**Crystals that contain zinc compared by elastic constant C44, elastic constant C13, Young's modulus and Poisson's ratio**

Using MACE, the elastic constant C44, elastic constant C13, Young's modulus and Poisson's ratio of 15 crystals that contain zinc were calculated with MACE-MPA-0. The results are set out in the table below.

```
crystal      structure  C44 (GPa)  C13 (GPa)  Young's modulus (GPa)  Poisson's ratio
Zn2CuO3         P6_3mc         23         95                  78.89            0.396
LiZn7            P-6m2         25         48                  47.92            0.361
Mg2ZnCdO4        P-4m2         51         92                  95.48            0.348
CaZnO2           P-6m2         55         62                  91.87            0.346
Mg2ZnHgO4       P4/mmm         65        116                 127.26            0.344
Mg2ZnHgS4        I-42m         31         50                  56.20            0.338
Ti2ZnAg         P4/mmm         79        105                 115.36            0.336
Mg2ZnCdSe4       I-42m         26         39                  47.93            0.327
ZnBeCdSe3         P3m1         18         33                  58.74            0.324
Mg2Zn2TeSe3        R3m         16         27                  48.43            0.320
MnZn4Ni3        P4/mmm        108        122                 146.56            0.314
Sc3Zn2GaO8        R-3m         61        103                 183.60            0.311
Na4ZnAsP           R3m          8         14                  34.03            0.301
ZnCo4Ge3            R3         75        104                 207.11            0.291
Ca4ZnO5           I4/m         69         63                 158.14            0.258
```

The elastic constant C44 ranges from 8 GPa for Na4ZnAsP to 108 GPa for MnZn4Ni3. On the whole, the elastic constant C13 is higher where the elastic constant C44 is higher, though the tendency is not without exceptions. Compare CaZnO2 with Zn2CuO3. The elastic constant C44 of CaZnO2 is 55 GPa, that of Zn2CuO3 23 GPa, and yet the elastic constant C13 of CaZnO2 (62 GPa) is lower than that of Zn2CuO3 (95 GPa). A similar departure is seen with ZnCo4Ge3 and Mg2ZnHgO4. The elastic constant C44 of ZnCo4Ge3 is higher than that of Mg2ZnHgO4, 75 GPa against 65 GPa, but its elastic constant C13, 104 GPa, is lower than that of Mg2ZnHgO4, which is 116 GPa. Dividing the table into the 3 crystals that contain selenium and those that do not gives mean elastic constant C44 values of 20 GPa and 54 GPa respectively.